## Table of surface energy, electron affinity and ionisation energy for films that contain nickel

The surface energy, electron affinity and ionisation energy given below were computed for 10 films that contain nickel at the PBEsol level, with VASP used for all runs.

| crystal | crystal structure | film | surface energy (J/m²) | electron affinity (eV) | ionisation energy (eV) |
|---|---|---|---|---|---|
| LaNiBi(110) | half-Heusler | 9.4 Å | 1.02 | 3.0 | 3.40 |
| BaTiNi2Sb2(11-20) | R3m | 6.4 Å | 1.12 | 3.6 | 3.63 |
| HfNiSi(110) | half-Heusler | 4.0 Å | 2.41 | 3.7 | 3.98 |
| MgNiO2(11-20) | R-3m | 4.5 Å | 1.89 | 3.9 | 4.00 |
| TiNiSi(110) | half-Heusler | 3.9 Å | 2.47 | 4.1 | 4.16 |
| Hf2NiPtGe2(11-20) | R3m | 8.4 Å | 2.24 | 4.1 | 4.17 |
| VNiTe4(010) | P2_1/m | 7.2 Å | 0.64 | 4.7 | 4.68 |
| BaNiF4(010) | Cmc2_1 | 21.6 Å | 0.31 | 5.2 | 5.78 |
| NiP2O6(11-20) | P-31m | 6.7 Å | 1.36 | 6.1 | 6.96 |
| Rb2NiF6(110) | Fm-3m | 8.9 Å | 0.19 | 6.3 | 7.71 |

Where a crystal has a higher ionisation energy than another, its electron affinity is in most cases larger as well.